# Calculated density of states near the Fermi level, mean nearest-neighbour distance and band gap for films that contain zinc

The table below lists the density of states near the Fermi level, mean nearest-neighbour distance and band gap of 16 films that contain zinc, all calculated with PBEsol in VASP 6.6.1.

```
crystal           crystal structure                     film  DOS within 0.2 eV of the Fermi level (states/eV per atom)  mean nearest-neighbour distance (Å)  band gap (eV)
Rb2BaZn6Sn6(100)                  –   7 Å, Rb at the surface                                                       0.46                               2.8771           0.00
Zr4ZnPt(100)                   C2/m                    5.4 Å                                                       1.45                               2.7534           0.00
Zr3TaZnPt(100)                    –  11 Å, Ta at the surface                                                       1.23                               2.7321           0.00
YZnPt(110)                     I4mm                   12.4 Å                                                       0.46                               2.7253           0.00
ZnCdPt2(110)                 P4/mmm                    4.1 Å                                                       0.37                               2.6896           0.00
Zn2AgAu(110)                Heusler                    6.6 Å                                                       0.37                               2.6890           0.00
LiZnPt6(111)                      –   9 Å, Li at the surface                                                       0.96                               2.6869           0.00
CaMnZn2(100)                 P4/nmm                    4.0 Å                                                       0.83                               2.6703           0.00
ZnCoTe2(10-10)                P-3m1                    7.3 Å                                                       0.56                               2.5805           0.00
ZnCuPt2(110)                Heusler                    6.4 Å                                                       0.52                               2.5658           0.00
LiZn(111)                     Fd-3m                   10.5 Å                                                       0.50                               2.5574           0.00
Zr2ZnNiGe2(010)                Immm                    3.8 Å                                                       0.92                               2.5503           0.00
ZnCuTe2(11-20)                 P3m1                    6.2 Å                                                       0.75                               2.5181           0.00
ZnRu2Si(110)                 P4/mmm                    6.2 Å                                                       1.04                               2.4842           0.00
ZnNiS4(010)                  P2_1/c                    8.6 Å                                                       0.50                               2.1666           0.00
MgTa2ZnN4(110)                    –   9 Å, Zn at the surface                                                       0.18                               2.1108           0.00
```

Across this set, knowing the density of states near the Fermi level of a crystal says little about its mean nearest-neighbour distance. The largest mean nearest-neighbour distance in the table belongs to Rb2BaZn6Sn6(100), at 2.8771 Å, while MgTa2ZnN4(110) has the smallest, at 2.1108 Å.